This table covers 19 crystals of three elements. For each, it gives the formation energy and volume per atom. We calculated them with PBEsol in VASP.

```
crystal   structure  formation energy (eV/atom)  volume per atom (Å³)
FeCoNi2     Heusler                        0.14                  10.8
Co4Si3Ge     Pmc2_1                       -0.53                  11.6
Pb2SeS       P4/nmm                       -0.54                  27.1
Mg3ZnO4        C2/c                       -2.47                   9.4
MnFeGe4        I422                       -0.15                  13.9
Zr3SiO8        Pmmm                       -3.00                  10.2
TiCo2Mo        Cmmm                       -0.14                  12.5
HfTi3Se8      I-42m                       -0.87                  21.5
ZrV2C3       I4/mmm                       -0.47                  10.2
Zr2Ta3C5       R-3m                       -0.79                  11.6
Ba3SrS6        Imm2                       -1.70                  26.6
Ca2SnO4        Pbam                       -2.61                  13.0
HfRu5N6       P-6m2                        0.30                  13.3
Ni2PtRu        R-3m                        0.05                  12.5
AgAuPt2        C2/m                       -0.02                  15.8
GaAlN2        P-6m2                       -0.87                  10.5
HgPbO3         Cmcm                       -0.64                  14.2
CdZnS2        P-4m2                       -0.70                  21.9
Mg7ZnS8        Cmmm                       -1.37                  17.2
```

The smallest volume per atom belongs to Mg3ZnO4 (9.4 Å³). The largest belongs to Pb2SeS (27.1 Å³). In this set, the volume per atom does not follow the formation energy in any clear way.